## Calculated distance to the site's neighbours and change in volume per atom across rubidium-doped crystals that contain fluorine

The table below lists distance to the site's neighbours and change in volume per atom for 7 rubidium-doped crystals that contain fluorine, all calculated with PBEsol in VASP.

| crystal | crystal structure | defect | mean distance to neighbours (Å) | change in volume (%) |
|---|---|---|---|---|
| Cs2KAgF6 | Fm-3m | Rb-doped, cell of 40 atoms | 2.58 | 1.4 |
| CaClF | P4/nmm | Rb-doped, cell of 24 atoms | 2.70 | 5.8 |
| KBe2BO3F2 | R32 | Rb-doped, cell of 36 atoms | 2.83 | 1.8 |
| KNaMg2F6 | P4/mmm | Rb-doped, cell of 40 atoms | 2.85 | 0.7 |
| CsF | rock salt | Rb-doped, cell of 32 atoms | 2.89 | -1.0 |
| CsCdF3 | cubic perovskite | Rb-doped, cell of 40 atoms | 3.12 | -0.4 |
| BaSrI2F2 | R-3m | Rb-doped, cell of 24 atoms | 3.40 | -1.7 |

For most of these crystals, a larger change in volume per atom goes along with a smaller distance to the site's neighbours. Look at Rb-doped CaClF and Rb-doped Cs2KAgF6 to see that the rule is not strict: Rb-doped CaClF has a larger change in volume per atom (5.8 % against 1.4 %), but a larger distance to the site's neighbours (2.70 Å against 2.58 Å).